We calculated the maximum atomic spin moment and maximum gap near the Fermi level of 9 point defects in crystals that contain germanium with HSE06, using the unnamed code, and collect the results in the table below. Prior to these calculations, the crystal structures were relaxed with r2SCAN.

| crystal | crystal structure | defect | max. spin moment of an atom (μB) | max. gap near the Fermi level (eV) |
|---|---|---|---|---|
| Si2GeN4 | Imma | Ge vacancy, cell of 55 atoms | 0.53 | 1.29 |
| GeO2 | Pbcn | B-doped, cell of 24 atoms | 0.63 | 1.94 |
| BaGeB2O6 | R-3 | Al-doped, cell of 70 atoms | 0.09 | 5.33 |
| MgGeP2 | I-42d | Ag-doped, cell of 40 atoms | 0.14 | 1.34 |
| Cu2GeO4 | I4_1/amd | S-doped, cell of 28 atoms | 0.76 | 2.43 |
| Si5GeN8 | I-4 | 20% Al | 0.11 | 4.09 |
| Hf3Ge3N8 | Imm2 | C-doped, cell of 28 atoms | 0.40 | 1.21 |
| Ge3N4 | P6_3/m | Li-doped, cell of 42 atoms | 0.65 | 1.52 |
| SiGe3O8 | C2/m | Ge vacancy (site 1 of 2), cell of 47 atoms | 0.67 | 2.26 |

The maximum gap near the Fermi level ranges from 1.21 eV for C-doped Hf3Ge3N8 to 5.33 eV for Al-doped BaGeB2O6. No systematic correlation between the maximum gap near the Fermi level and the maximum atomic spin moment is apparent in these data.